# Computed maximum atomic spin moment and density of states near the Fermi level of point defects in crystals that contain lithium

The table below lists the maximum atomic spin moment and density of states near the Fermi level of 6 point defects in crystals that contain lithium. All values were calculated with PBE in VASP. The crystal structures used in these calculations had previously been relaxed with PBEsol.

```
crystal,crystal structure,defect,max. spin moment of an atom (μB),DOS within 0.4 eV of the Fermi level (states/eV per atom)
LiMg6MnO8,P4/mmm,"Cl-doped, cell of 32 atoms",4.0,0.07
Li3Al2,R-3m,"Fe-doped, +1% biaxial strain in the (0001) plane, cell of 35 atoms",2.3,0.30
LiMnPd2,Heusler,"Li vacancy, cell of 31 atoms",3.8,0.33
Li2GaAu,F-43m,"Mn-doped, cell of 32 atoms",3.6,0.33
Li2Fe2AsP,P4mm,"As vacancy, cell of 23 atoms",1.8,0.52
LiFeP,P4/nmm,"Mo-doped, cell of 24 atoms",0.6,0.53
```

The values of the density of states near the Fermi level span the interval between 0.07 states/eV per atom, found for Cl-doped LiMg6MnO8, and 0.53 states/eV per atom, found for Mo-doped LiFeP. Crystals with a higher density of states near the Fermi level generally have a smaller maximum atomic spin moment, although the relation is not strict. The Li vacancy in LiMnPd2 and Fe-doped Li3Al2 do not follow the tendency. The density of states near the Fermi level is 0.33 states/eV per atom for the Li vacancy in LiMnPd2 and 0.30 states/eV per atom for Fe-doped Li3Al2, so higher for the Li vacancy in LiMnPd2, while the maximum atomic spin moment of the Li vacancy in LiMnPd2 (3.8 μB) is larger than that of Fe-doped Li3Al2 (2.3 μB).